**Minimum direct gap and density of crystals that contain sulfur**

For 18 crystals that contain sulfur, minimum direct gap and density were calculated with PBEsol, using VASP. The table gives the results. The mean atomic mass is not a calculated result. It follows from the formula.

| crystal | minimum direct gap (eV) | density (g/cm³) | mean atomic mass (u) |
|---|---|---|---|
| MgSO4 (Pnma) | 5.7 | 2.9 | 20.1 |
| Sr2SO5 (C2/m) | 3.1 | 3.9 | 35.9 |
| ScCuSO (R3m) | 1.1 | 4.5 | 39.1 |
| Mg3CdS4 (P-6m2) | 1.9 | 3.0 | 39.2 |
| Mg6Te2SeS3 (P3m1) | 1.4 | 3.0 | 48.0 |
| Sr2SO (R-3m) | 2.7 | 4.3 | 55.8 |
| SrSnS2 (Pmm2) | 0.2 | 4.4 | 67.6 |
| BaAg2GeS4 (I-42m) | 1.0 | 5.1 | 69.2 |
| LuSF (R-3m) | 3.0 | 7.0 | 75.3 |
| Zn3CdTe2S2 (Cmm2) | 0.7 | 5.3 | 78.5 |
| Zn3CdTe2SeS (Cm) | 0.7 | 5.5 | 84.3 |
| Ag2BiS3 (P2_1/c) | 0.4 | 6.2 | 86.8 |
| Cd4Se3S (P3m1) | 0.6 | 5.5 | 89.8 |
| Zn3HgTe2SeS (Cm) | 0.4 | 6.2 | 95.4 |
| MgPb2SeS2 (I4/mmm) | 1.1 | 6.7 | 97.0 |
| Ba2Ca2BiSbS (I4mm) | 0.4 | 4.9 | 102.5 |
| CdPb4S5 (P-6m2) | 1.2 | 6.1 | 110.2 |
| TlS (I4/mcm) | 0.7 | 7.8 | 118.2 |

7.8 g/cm³ for TlS is the highest density listed. The lowest is 2.9 g/cm³, for MgSO4. As a rule, where the mean atomic mass is higher, the density is higher too. The tendency does not always hold. For Ba2Ca2BiSbS, the mean atomic mass is higher than for LuSF (102.5 u against 75.3 u), and still its density is lower (4.9 g/cm³ against 7.0 g/cm³). More room per atom explains why Ba2Ca2BiSbS falls below LuSF in density. The volume per atom is 34.661 Å³ for Ba2Ca2BiSbS and 17.984 Å³ for LuSF. With density equal to mean atomic mass over volume per atom, this outweighs the heavier atoms of Ba2Ca2BiSbS. Mean density: 3.9 g/cm³ for the 4 crystals that contain magnesium, 5.5 g/cm³ for the others.